**Films with (010) faces compared by minimum direct gap and electron affinity**

Here we turn to 14 films with (010) faces. Their minimum direct gap and electron affinity, as calculated with PBE0@PBE in GPAW, are listed in the table that follows. The starting point for these calculations was a set of structures already relaxed with PBEsol.

| crystal | crystal structure | film | minimum direct gap (eV) | electron affinity (eV) |
|---|---|---|---|---|
| GeSnO4(010) | Cmmm | 9.8 Å | 3.23 | 5.739 |
| HfSnS4(010) | Pc | 6.3 Å | 2.33 | 4.829 |
| AlInAsP(010) | Pm | 10.2 Å | 2.57 | 3.856 |
| Al2GaIn3As3P3(010) | Cm | 12.3 Å | 2.68 | 3.530 |
| Ga3SbAsP(010) | Cm | 8.1 Å | 2.38 | 3.409 |
| CsI3(010) | Pnma | 13.6 Å | 3.46 | 3.307 |
| AlGaB2N4(010) | Cm | 4.2 Å | 3.52 | 3.176 |
| Ga3InP4(010) | Cm | 3.9 Å | 3.48 | 3.091 |
| AlGaIn3As5(010) | Cm | 4.2 Å | 2.89 | 3.055 |
| Zn2SeS(010) | Cm | 5.8 Å | 4.30 | 2.803 |
| Zn4SeS3(010) | Cm | 5.8 Å | 4.53 | 2.745 |
| ZrHfO4(010) | Pc | 10.1 Å | 6.07 | 2.619 |
| CaZnF4(010) | Cmmm | 3.5 Å | 6.70 | 2.210 |
| Li4TaAlO6(010) | Amm2 | 10.3 Å | 6.18 | 0.833 |

We can see a general tendency here: where the minimum direct gap is larger, the electron affinity is mostly smaller. GeSnO4(010) is one case that doesn't fit. Its minimum direct gap of 3.23 eV is larger than the 2.38 eV of Ga3SbAsP(010). Its electron affinity of 5.739 eV is larger than the 3.409 eV of Ga3SbAsP(010).